The band gap, density and mean nearest-neighbour distance of crystals that contain boron

Below you will find 7 crystals that contain boron, each with its band gap, density and mean nearest-neighbour distance. These numbers were calculated, not measured: the method is PBE+D3(BJ), and the program is the unnamed code.

| crystal | band gap (eV) | density (g/cm³) | mean nearest-neighbour distance (Å) |
|---|---|---|---|
| AlB5Sb6 (Amm2) | 0.00 | 4.88 | 2.18 |
| InB5P3N3 (Amm2) | 0.43 | 3.18 | 1.64 |
| GaB5P3N3 (Amm2) | 0.51 | 2.80 | 1.62 |
| Al4B4P5N3 (Imm2) | 0.00 | 2.58 | 1.78 |
| AlB5P3N3 (Amm2) | 0.53 | 2.39 | 1.61 |
| AlBN2 (Amm2) | 2.33 | 2.35 | 1.56 |
| AlB5P6 (Amm2) | 0.00 | 2.26 | 1.88 |

For AlB5P3N3 0.53 eV, GaB5P3N3 0.51 eV, InB5P3N3 0.43 eV, where one element moves down its group and the rest stays the same, the band gap drops from each crystal to the next. The mean nearest-neighbour distance and the band gap tend to move in opposite directions: where the mean nearest-neighbour distance is larger, the band gap is mostly smaller.